## Band gap and mean nearest-neighbour distance across a set of films with (10-11) faces

For 7 films with (10-11) faces, we calculated the band gap and mean nearest-neighbour distance with PBE in GPAW 26.7.0, and the results are listed in the table.

```
crystal,crystal structure,film,band gap (eV),mean nearest-neighbour distance (Å)
In(10-11),R-3m,5.8 Å,0.00,3.250
TiO2(10-11),P3_121,3.9 Å,2.63,1.882
Cu(10-11),hcp,9.8 Å,0.00,2.539
BaCd2Sb2(10-11),P-3m1,7.5 Å,0.67,2.964
Te(10-11),P3_121,18.9 Å,0.00,2.858
Sc2O3(10-11),R-3c,4.4 Å,3.05,1.999
Bi(10-11),R-3m,11.3 Å,0.00,3.121
```

As a rule, the crystals with a larger mean nearest-neighbour distance have a smaller band gap, though the rule is not strict. The tendency does not hold everywhere. Take BaCd2Sb2(10-11) and Cu(10-11): BaCd2Sb2(10-11) has the larger mean nearest-neighbour distance, 2.964 Å against 2.539 Å, but its band gap of 0.67 eV is larger than the 0.00 eV of Cu(10-11). If we sort the table by mean nearest-neighbour distance, In(10-11) comes out on top with 3.250 Å and TiO2(10-11) at the bottom with 1.882 Å.